**Calculated maximum atomic spin moment, defect formation energy and maximum gap near the Fermi level of sodium vacancies in crystals that contain oxygen**

The following table contains the calculated maximum atomic spin moment, defect formation energy and maximum gap near the Fermi level for 15 sodium vacancies in crystals that contain oxygen. All values were obtained with PBEsol in VASP 6.6.1.

| crystal | crystal structure | defect | max. spin moment of an atom (μB) | defect formation energy (eV) | max. gap near the Fermi level (eV) |
|---|---|---|---|---|---|
| NaMnO2 | P-1 | Na vacancy, cell of 23 atoms | 3.503 | 1.639 | 0.57 |
| NaCrO2 | R-3m | Na vacancy, cell of 27 atoms | 2.774 | 1.433 | 1.10 |
| Na3BiO4 | P2/c | Na vacancy (site 3 of 3), cell of 31 atoms | 0.390 | 4.245 | 0.85 |
| Na3CuO2 | Ibam | Na vacancy (4-fold site), cell of 23 atoms | 0.265 | 1.433 | 1.33 |
| Na5ReO6 | C2/m | Na vacancy (site 2 of 3), cell of 35 atoms | 0.253 | 3.781 | 2.08 |
| NaTi2BiO6 | R3 | Na vacancy, cell of 39 atoms | 0.146 | 4.411 | 2.28 |
| NaCoO2 | R-3m | Na vacancy, cell of 27 atoms | 0.129 | 1.544 | 0.74 |
| Na4SiO4 | P-1 | Na vacancy (site 1 of 4), cell of 35 atoms | 0.117 | 3.650 | 3.38 |
| NaRhO2 | R-3m | Na vacancy, −3% biaxial strain in the (0001) plane, cell of 27 atoms | 0.105 | 1.768 | 1.28 |
| Na2Sb4O11 | R-3c | Na vacancy, cell of 33 atoms | 0.101 | 5.197 | 0.87 |
| NaSbO3 | R-3 | Na vacancy, cell of 39 atoms | 0.085 | 5.318 | 2.76 |
| NaInO2 | R-3m | Na vacancy, cell of 27 atoms | 0.084 | 4.171 | 2.12 |
| Na2TaNbO6 | C2 | Na vacancy (site 2 of 2), cell of 29 atoms | 0.073 | 4.628 | 3.88 |
| NaLiTaNbO6 | R3 | Na vacancy, cell of 39 atoms | 0.069 | 4.501 | 3.00 |
| NaLiTa2O6 | R3 | Na vacancy, cell of 39 atoms | 0.056 | 5.101 | 4.48 |

- Crystals with a larger maximum gap near the Fermi level generally had a smaller maximum atomic spin moment, although the trend was not strict.
- The trend was broken by the Na vacancy in Na5ReO6 and the Na vacancy in Na2Sb4O11: although the maximum gap near the Fermi level was larger for the Na vacancy in Na5ReO6 (2.08 eV) than for the Na vacancy in Na2Sb4O11 (0.87 eV), the maximum atomic spin moment of the Na vacancy in Na5ReO6 was larger, at 0.253 μB against 0.101 μB.
- An additional deviation was observed between the Na vacancy in Na4SiO4 and the Na vacancy in NaInO2. Compared with the Na vacancy in NaInO2, the Na vacancy in Na4SiO4 showed a larger maximum gap near the Fermi level (3.38 eV against 2.12 eV), while its maximum atomic spin moment was larger (0.117 μB against 0.084 μB).
- The maximum atomic spin moment ranged from 0.056 μB for the Na vacancy in NaLiTa2O6 to 3.503 μB for the Na vacancy in NaMnO2.